Here are 7 copper-doped crystals. The change in volume per atom, maximum gap near the Fermi level, maximum atomic spin moment and substitution energy in each row come from PBEsol calculations run in VASP.

| crystal | crystal structure | defect | change in volume (%) | max. gap near the Fermi level (eV) | max. spin moment of an atom (μB) | substitution energy (eV) |
|---|---|---|---|---|---|---|
| MgF2 | P4_2/mnm | Cu-doped, −2.4% biaxial strain in the (001) plane, cell of 24 atoms | 0.7 | 4.1 | 0.8 | 6.52 |
| Zn2Al3GaO8 | R-3m | Cu-doped, cell of 28 atoms | -0.1 | 2.5 | 0.6 | 2.67 |
| Ti2ZnCdO6 | R3 | Cu-doped, cell of 40 atoms | -0.3 | 2.0 | 0.6 | 2.38 |
| MgZnO2 | Pm | Cu-doped, cell of 24 atoms | -0.3 | 0.9 | 0.6 | 5.00 |
| ZnSnO3 | R-3 | Cu-doped, cell of 40 atoms | -0.2 | 0.6 | 0.6 | 2.46 |
| ZnGeO3 | R3c | Cu-doped, cell of 40 atoms | 0.0 | 0.6 | 0.6 | 2.41 |
| NiO | R-3m | Cu-doped, cell of 28 atoms | 0.3 | 0.2 | 1.3 | 0.47 |

Crystals with a larger maximum atomic spin moment mostly have a larger change in volume per atom too. Compare Cu-doped NiO and Cu-doped MgF2. The maximum atomic spin moment of Cu-doped NiO is larger, 1.3 μB against 0.8 μB, but its change in volume per atom is smaller: 0.3 % against 0.7 %.

Neutral defects only, with atoms exchanged with the pure elements.